## Calculated distance to the site's neighbours and change in volume per atom of point defects in crystals that contain oxygen

Each row of the table corresponds to one of 12 point defects in crystals that contain oxygen and gives its distance to the site's neighbours and change in volume per atom. The values were calculated with PET-OMat-S using UPET.

| crystal | crystal structure | defect | mean distance to neighbours (Å) | change in volume (%) |
|---|---|---|---|---|
| RbTaO3 | C2/m | 4.17% N | 2.0069 | 0.49 |
| WO3 | ReO3 type | 16.7% N | 1.9701 | 2.13 |
| Sc2Ge2O7 | C2/m | B-doped, cell of 33 atoms | 1.5129 | -3.87 |
| WSn3O8 | Pmmm | 16.7% Ga | 2.0496 | -2.60 |
| MgZn2O3 | Imm2 | 10% Mn | 2.0759 | 0.88 |
| AlBO3 | R-3c | Zn-doped, cell of 40 atoms | 1.8092 | 3.59 |
| ZrO2 | Ccce | 6.25% F, +1.5% biaxial strain in the (110) plane | 2.1652 | 0.36 |
| VAlO4 | P6_3mc | Zn-doped, cell of 36 atoms | 1.9288 | 2.36 |
| TiSn3O8 | C222 | 11.1% Sb | 2.0232 | -0.19 |
| GaAgO2 | Pna2_1 | Al-doped, cell of 32 atoms | 1.7837 | -0.98 |
| Na3ClO | Pm-3m | S-doped, cell of 40 atoms | 3.0725 | -0.52 |
| ScBiO3 | R3c | Zr-doped, cell of 30 atoms | 2.1296 | 0.70 |

No clear trend connects the distance to the site's neighbours with the change in volume per atom here. A close match in distance to the site's neighbours does not imply a close match in change in volume per atom, as the comparison of WSn3O8 with 16.7% Ga and MgZn2O3 with 10% Mn shows: their distances to the site's neighbours are 2.0496 Å and 2.0759 Å, their changes in volume per atom -2.60 % and 0.88 %. The distance to the site's neighbours is largest for S-doped Na3ClO, with 3.0725 Å, and smallest for B-doped Sc2Ge2O7, with 1.5129 Å.